Each of the 7 crystals that contain carbon below is given with its product of resistivity and mean free path, density of states near the Fermi level, mean nearest-neighbour distance and Drude plasma energy. These were calculated with PBEsol in GPAW 26.7.0.

| crystal | resistivity × mean free path (×10⁻¹⁶ Ω m²) | DOS within 0.2 eV of the Fermi level (states/eV per atom) | mean nearest-neighbour distance (Å) | Drude plasma energy (eV) |
|---|---|---|---|---|
| TaNbC2 (R3m) | 10.512 | 0.43 | 2.073 | 5.478 |
| NbVCN (R3m) | 9.221 | 0.42 | 2.101 | 5.209 |
| Zr2VC3 (P-3m1) | 13.754 | 0.41 | 2.226 | 3.682 |
| HfTaVC3 (Imm2) | 10.671 | 0.39 | 2.176 | 5.034 |
| TaW2C3 (P-6m2) | 13.768 | 0.35 | 2.193 | 4.060 |
| HfTaWC3 (Imm2) | 8.983 | 0.33 | 2.208 | 6.394 |
| Hf2CN (R-3m) | 10.236 | 0.22 | 2.278 | 6.864 |

Most pairs of crystals follow one pattern. The one with the higher density of states near the Fermi level has the smaller mean nearest-neighbour distance. Zr2VC3 and TaW2C3 go against this. The density of states near the Fermi level of Zr2VC3 is higher, 0.41 states/eV per atom against 0.35 states/eV per atom. Yet its mean nearest-neighbour distance is larger, 2.226 Å against 2.193 Å.